Properties of niobium-doped crystals: change in volume per atom and substitution energy

For 13 niobium-doped crystals, the change in volume per atom and substitution energy were computed with SevenNet-l3i5 using SevenNet, and the results are given in the table.

| crystal | crystal structure | defect | change in volume (%) | substitution energy (eV) |
|---|---|---|---|---|
| In | I4/mmm | Nb-doped, cell of 32 atoms | −2.100 | 1.0 |
| Lu2Al8Co | P4/mmm | Nb-doped, cell of 33 atoms | −1.949 | 0.5 |
| ZrO2 | P2_1/c | Nb-doped, cell of 24 atoms | −1.103 | 3.2 |
| Hf2AgSb3 | P-4m2 | Nb-doped, cell of 24 atoms | −1.069 | 1.0 |
| ZrNi5 | F-43m | Nb-doped, cell of 24 atoms | −1.032 | 1.0 |
| YZrN2 | R-3m | Nb-doped, cell of 28 atoms | −0.812 | 1.6 |
| HfSiC2 | P3m1 | Nb-doped, cell of 48 atoms | −0.477 | 0.3 |
| TiAl | C2/m | Nb-doped, cell of 36 atoms | 0.144 | 0.1 |
| TiSi2 | Fddd | Nb-doped, cell of 36 atoms | 0.424 | 0.1 |
| TiRu | CsCl type | Nb-doped, cell of 32 atoms | 0.695 | 1.3 |
| Cu2ZnSnSe4 | I-4 | Nb-doped, cell of 40 atoms | 2.113 | 0.6 |
| Cu | fcc | Nb-doped, cell of 27 atoms | 2.159 | 0.6 |
| HfTiO4 | Pmc2_1 | Nb-doped, cell of 24 atoms | 3.310 | 1.5 |

At 3.310 %, Nb-doped HfTiO4 has the largest change in volume per atom in the table, and Nb-doped In, at −2.100 %, has the smallest. A trend linking the change in volume per atom to the substitution energy cannot be discerned among these values. For the 4 crystals that contain titanium, the mean change in volume per atom comes to 1.143 %, whereas the other crystals average −0.474 %. Only neutral defects are treated, and the energies assume exchange of atoms with the pure elements.